### Table of elastic constant C33, minimum direct gap, density and transverse speed of sound for a set of crystals of space group P-6m2

Using VASP 6.6.1 with PBEsol, we computed the elastic constant C33, minimum direct gap, density and transverse speed of sound for a set of 7 crystals of space group P-6m2, listed in the table that follows.

```
crystal,C33 (GPa),minimum direct gap (eV),density (g/cm³),transverse speed of sound (km/s)
YGaIn2O6,225.5,1.632,6.14,2.80
In3IBr2,35.7,0.720,4.91,0.97
La2LuScO6,204.2,3.343,6.44,3.08
Ba3SeS2,83.5,2.135,4.69,2.18
MgTiIn2N4,193.7,0.501,5.63,3.00
SiSn,138.4,0.182,4.54,2.84
Cs3BrCl2,27.8,4.459,3.58,1.26
```

There is a general tendency for a higher elastic constant C33 to come with a higher transverse speed of sound, with some exceptions. Compare MgTiIn2N4 with YGaIn2O6: the transverse speed of sound is higher for MgTiIn2N4 (3.00 km/s against 2.80 km/s), while the elastic constant C33 is lower (193.7 GPa against 225.5 GPa). Among these crystals, La2LuScO6 has the highest transverse speed of sound, at 3.08 km/s, while In3IBr2 has the lowest transverse speed of sound, at 0.97 km/s.